**Computed ionisation energy, minimum direct gap and electron affinity for films with (11-20) faces**

Listed below are 12 films with (11-20) faces with their ionisation energy, minimum direct gap and electron affinity, each worked out in VASP with r2SCAN. The structures used here come from an earlier relaxation with PBE.

\begin{tabular}{lrrrrr}
\hline
crystal & crystal structure & film & ionisation energy (eV) & minimum direct gap (eV) & electron affinity (eV) \\
\hline
LiBiO3(11-20) & R-3c & 5.5 Å & 7.354 & 0.7 & 6.639 \\
AlGa2As3(11-20) & P3m1 & 6.1 Å & 5.382 & 0.9 & 4.798 \\
AlIn4As3P2(11-20) & R3m & 6.4 Å & 5.367 & 1.0 & 4.514 \\
GaBPN(11-20) & R3m & 9.6 Å & 5.270 & 1.2 & 4.088 \\
GaInSbP(11-20) & P3m1 & 8.5 Å & 5.045 & 1.2 & 3.886 \\
Al4Bi2SbP(11-20) & P3m1 & 4.3 Å & 5.360 & 1.8 & 3.573 \\
Si3Sn(11-20) & R3m & 6.1 Å, H-capped & 4.988 & 1.7 & 3.305 \\
MgZnO2(11-20) & R3m & 4.9 Å & 5.726 & 2.6 & 3.242 \\
MgPbTeSe(11-20) & R3m & 4.3 Å & 5.426 & 2.5 & 3.161 \\
Mg2Zn8Te5S5(11-20) & – & 8 Å, Te at the surface & 5.871 & 2.8 & 3.099 \\
LiMgH3(11-20) & R3c & 5.0 Å & 5.450 & 3.7 & 1.962 \\
KCaCO3F(11-20) & P-6m2 & 12.9 Å & 6.053 & 4.6 & 1.427 \\
\hline
\end{tabular}

Of all the crystals in the table, KCaCO3F(11-20) has the largest minimum direct gap at 4.6 eV, while LiBiO3(11-20) has the smallest minimum direct gap at 0.7 eV. If you sort the crystals by electron affinity, the minimum direct gap generally falls as you go, if not at every single step. Not all crystals follow this pattern. The electron affinity is larger for Al4Bi2SbP(11-20) (3.573 eV) than for Si3Sn(11-20) (3.305 eV), whereas the minimum direct gap of Al4Bi2SbP(11-20) (1.8 eV) is larger than that of Si3Sn(11-20) (1.7 eV). The mean minimum direct gap is 1.1 eV among the 3 crystals that contain gallium, compared with 2.4 eV among the rest.